Table of defect formation energy and maximum gap near the Fermi level for germanium vacancies

The table lists the defect formation energy and maximum gap near the Fermi level of 18 germanium vacancies, calculated with PBEsol in VASP.

| crystal | crystal structure | defect | defect formation energy (eV) | max. gap near the Fermi level (eV) |
|---|---|---|---|---|
| Zr3Ge3N8 | R3 | Ge vacancy, cell of 27 atoms | 5.189 | 1.60 |
| GeSnO4 | Cmmm | Ge vacancy, cell of 23 atoms | 11.649 | 1.39 |
| Ge2SeS | Cm | Ge vacancy (site 2 of 2), cell of 35 atoms | 0.580 | 0.23 |
| ZrHfTiGeO8 | I-4 | Ge vacancy, cell of 59 atoms | 11.460 | 2.44 |
| ZnGeP2 | I-42d | Ge vacancy, cell of 31 atoms | 4.094 | 0.77 |
| ZnGeO3 | R-3 | Ge vacancy, cell of 39 atoms | 10.416 | 1.99 |
| MgGeO3 | R32 | Ge vacancy, cell of 39 atoms | 10.803 | 2.99 |
| YTaGe2O8 | I-4m2 | Ge vacancy (site 2 of 2), cell of 35 atoms | 10.783 | 2.84 |
| Ge2SnN4 | Imma | Ge vacancy (6-fold site), cell of 27 atoms | 5.378 | 1.08 |
| Si2GeN4 | Cc | Ge vacancy, cell of 27 atoms | 8.616 | 2.79 |
| Ge3N4 | P31c | Ge vacancy (site 1 of 2), cell of 27 atoms | 9.820 | 1.53 |
| ZrGeO4 | Cmmm | Ge vacancy, cell of 23 atoms | 10.353 | 2.34 |
| SiGeSnN4 | Pm | Ge vacancy (site 2 of 2), cell of 27 atoms | 8.005 | 0.98 |
| GeSb2Te4 | – | Ge vacancy, sheet, cell of 27 atoms | 1.461 | 0.29 |
| MgGa2GeN4 | I-4 | Ge vacancy, cell of 39 atoms | 9.053 | 1.23 |
| Cs2GeCl6 | Fm-3m | Ge vacancy, cell of 35 atoms | 6.831 | 0.73 |
| Si5Ge | C2/m | Ge vacancy, cell of 23 atoms | 3.040 | 0.40 |
| ZnCdGe2O6 | R3 | Ge vacancy (site 2 of 2), cell of 39 atoms | 10.238 | 1.55 |

The maximum gap near the Fermi level ranges from 0.23 eV for the Ge vacancy in Ge2SeS to 2.99 eV for the Ge vacancy in MgGeO3. As a tendency, the defect formation energy is higher for the crystals with a larger maximum gap near the Fermi level. The tendency fails for the Ge vacancy in Si2GeN4 and the Ge vacancy in GeSnO4. Although the Ge vacancy in Si2GeN4 has the larger maximum gap near the Fermi level, 2.79 eV against 1.39 eV, its defect formation energy of 8.616 eV is lower than the 11.649 eV of the Ge vacancy in GeSnO4. The Ge vacancy in MgGa2GeN4 and the Ge vacancy in Zr3Ge3N8 form another exception. Although the Ge vacancy in Zr3Ge3N8 has the larger maximum gap near the Fermi level of the two, at 1.60 eV compared with 1.23 eV, its defect formation energy of 5.189 eV is lower than the 9.053 eV of the Ge vacancy in MgGa2GeN4. Crystals that contain oxygen, 7 in this table, reach a mean maximum gap near the Fermi level of 2.22 eV. The remaining crystals have a mean of 1.06 eV.